Below are the lattice parameter a, formation energy, density of states near the Fermi level and density of 9 crystals of space group P3m1 that contain nitrogen. None of these values is measured: each was calculated with PW91, using VASP 6.6.1.

```
crystal    a (Å)  formation energy (eV/atom)  DOS within 0.2 eV of the Fermi level (states/eV per atom)  density (g/cm³)
NbCrW3N5    2.88                     -0.3848                                                      0.597            12.55
TiNbW3N5    2.90                     -0.6536                                                      0.470            12.16
NbAlW3N5    2.89                     -0.4402                                                      0.411            11.96
HfTiWN3     3.09                     -1.1387                                                      0.468            11.90
HfMoCN      3.00                     -0.6537                                                      0.368            11.06
HfTiRuN3    3.20                     -0.9999                                                      0.454             9.82
HfTiMoN3    3.10                     -1.2299                                                      0.519             9.59
HfTiVN3     3.08                     -1.4962                                                      0.517             8.77
Ga2InAsN2   3.60                     -0.0269                                                      0.120             5.85
```

Crystals with a higher density tend to have a smaller lattice parameter a, although the trend is not perfect. Compare HfTiRuN3 with HfTiVN3: HfTiRuN3 has the higher density (9.82 g/cm³ against 8.77 g/cm³) but the larger lattice parameter a (3.20 Å against 3.08 Å). For the 4 crystals that contain tungsten, the mean density comes to 12.14 g/cm³. For all other crystals it is 9.02 g/cm³.